A look at band gap, Young's modulus and bulk modulus in crystals of space group Pm

For 10 crystals of space group Pm, the band gap, Young's modulus and bulk modulus listed here come from calculations with PBE, carried out in GPAW. Unlike the other columns, the mean atomic mass needs no calculation of this kind, since it comes straight from the formula.

```
crystal        mean atomic mass (u)  band gap (eV)  Young's modulus (GPa)  bulk modulus (GPa)
Li2Al2SeS3                    30.37           1.57                   44.3                  34
Al4AsP3                       34.47           0.48                  102.8                  70
Li2Al2Se3S                    42.10           1.03                   40.4                  32
Al4As3P                       45.46           0.28                   93.0                  64
Si5GeSn2                      56.31           0.28                  112.7                  67
AlGa2BAs4                     59.62           0.49                  118.8                  74
Si5Sn3                        62.07           0.20                  103.1                  63
Al2GaInSb2As2                 78.98           0.00                   71.0                  50
GaInTeS                       86.05           1.00                   27.7                  24
MgZn2CdTe3Se                  91.16           0.91                   46.0                  40
```

As a rule, crystals with a higher Young's modulus here also have a higher bulk modulus, though the pattern is not without exceptions. Not every crystal follows suit. Although Si5GeSn2 exceeds Al4AsP3 in Young's modulus, with 112.7 GPa against 102.8 GPa, its bulk modulus of 67 GPa is lower than that of Al4AsP3, which is 70 GPa. Averaged over the 3 crystals that contain sulfur, the bulk modulus comes to 30 GPa. The remaining crystals average 61 GPa. The bulk modulus spans a range from 24 GPa for GaInTeS up to 74 GPa for AlGa2BAs4. Whether all of these crystals can be produced is a question such calculations leave open. Some of them are, for now, purely hypothetical.